### Shear modulus, elastic constant C12 and elastic constant C11 of crystals of space group P3m1

Below are the shear modulus, elastic constant C12 and elastic constant C11 of 8 crystals of space group P3m1. They were calculated with MACE-MPA-0+D3(BJ). The program was MACE.

| crystal | shear modulus (GPa) | C12 (GPa) | C11 (GPa) |
|---|---|---|---|
| AlGa2AsP2 | 40.98 | 61.9 | 154.0 |
| Al6SbAs5 | 32.96 | 61.3 | 135.6 |
| AlGaSeS | 22.24 | 33.0 | 101.6 |
| Zn2TeSe | 20.25 | 45.5 | 84.5 |
| CuSbPBr | 15.34 | 33.0 | 74.0 |
| Ga3In5Se8 | 16.36 | 27.4 | 73.6 |
| Al8Te3Se3S2 | 14.29 | 22.6 | 64.7 |
| Ga3In5Te8 | 13.40 | 21.1 | 54.9 |

The highest shear modulus belongs to AlGa2AsP2. The lowest shear modulus belongs to Ga3In5Te8. In most cases, the crystal with the higher shear modulus also has the higher elastic constant C11.

Ga3In5Se8 and CuSbPBr form an exception. Ga3In5Se8 has the higher shear modulus of the two, with 16.36 GPa against 15.34 GPa. Its elastic constant C11, however, is lower, with 73.6 GPa against 74.0 GPa. 4 crystals in the table contain aluminium. Their mean shear modulus is 27.62 GPa. The mean for the other crystals is 16.34 GPa.